# Films with (0001) faces that contain oxygen compared by band gap and ionisation energy

The table lists the band gap and ionisation energy of 9 films with (0001) faces that contain oxygen, calculated with HSE06@PBE in GPAW. Structures: relaxed with PBE before the calculations reported here.

| crystal | crystal structure | film | band gap (eV) | ionisation energy (eV) |
|---|---|---|---|---|
| In2O3(0001) | R-3c | 12.3 Å | 2.6 | 7.44 |
| SnO2(0001) | P3_121 | 6.4 Å | 2.9 | 9.38 |
| Ga2O3(0001) | R-3c | 4.5 Å | 3.9 | 7.48 |
| Y2O3(0001) | R-3c | 7.6 Å | 4.1 | 5.20 |
| Al2GaBiO6(0001) | – | 9 Å, Bi at the surface | 4.7 | 5.67 |
| AlGaO3(0001) | R-3 | 8.9 Å | 5.2 | 7.88 |
| MgGeO3(0001) | R-3 | 13.9 Å | 5.3 | 7.15 |
| MgSiO3(0001) | R-3 | 18.3 Å | 5.6 | 6.51 |
| Al2O3(0001) | R-3c | 8.8 Å | 6.3 | 7.89 |

Of these, SnO2(0001) has the highest ionisation energy (9.38 eV) and Y2O3(0001) the lowest ionisation energy (5.20 eV). Sorting by band gap does not sort the crystals by ionisation energy in any clear way.